## Data set on crystals of space group Cm: volume per atom and band gap

Calculated values of volume per atom and band gap are given for 9 crystals of space group Cm. All calculations were carried out in SIESTA at the LDA level.

```
crystal,volume per atom (Å³),band gap (eV)
Y3Ga2In3N8,12.3,1.01
CoNiPt2Ir4Si8,13.6,0.00
InB4Sb5,20.3,0.00
Ga3InAs2P2,22.5,0.72
AlGaIn2As4,25.1,0.17
Ga4Bi2AsP,26.1,0.00
GaIn3TeSe3,28.7,0.19
GaInSb2,31.0,0.00
Cd3Te2Se,31.5,0.37
```

When the volume per atom is compared with the band gap across the table, no systematic trend emerges.